The table below lists the mean nearest-neighbour distance, bulk modulus and Fermi velocity of 9 crystals of two elements, calculated at the r2SCAN+SOC level with the unnamed code.

| crystal | structure | mean nearest-neighbour distance (Å) | bulk modulus (GPa) | mean Fermi velocity (×10⁵ m/s) |
|---|---|---|---|---|
| HfN | rock salt | 2.262 | 283.6 | 11.00 |
| NaBi | P4/mmm | 3.421 | 28.6 | 9.59 |
| TaC | rock salt | 2.230 | 340.2 | 9.94 |
| WC | rock salt | 2.182 | 381.5 | 7.37 |
| ReO3 | ReO3 type | 1.873 | 265.0 | 8.68 |
| CuAg | Pmmn | 2.657 | 123.9 | 10.33 |
| NbC | rock salt | 2.241 | 312.5 | 8.42 |
| TiRu | CsCl type | 2.656 | 228.8 | 6.66 |
| Al2Mo | P6/mmm | 2.586 | 166.1 | 3.98 |

Crystals whose bulk modulus is higher mostly show a smaller mean nearest-neighbour distance. Compare TaC with ReO3: bulk modulus 340.2 GPa against 265.0 GPa, mean nearest-neighbour distance 2.230 Å against 1.873 Å. Here the higher bulk modulus comes with a larger mean nearest-neighbour distance, contrary to the tendency. For the 3 entries that contain carbon, the mean bulk modulus is 344.7 GPa. The remaining entries have a mean of 182.7 GPa. For bulk modulus, the extremes are WC at 381.5 GPa and NaBi at 28.6 GPa, the former being the highest and the latter the lowest in the table.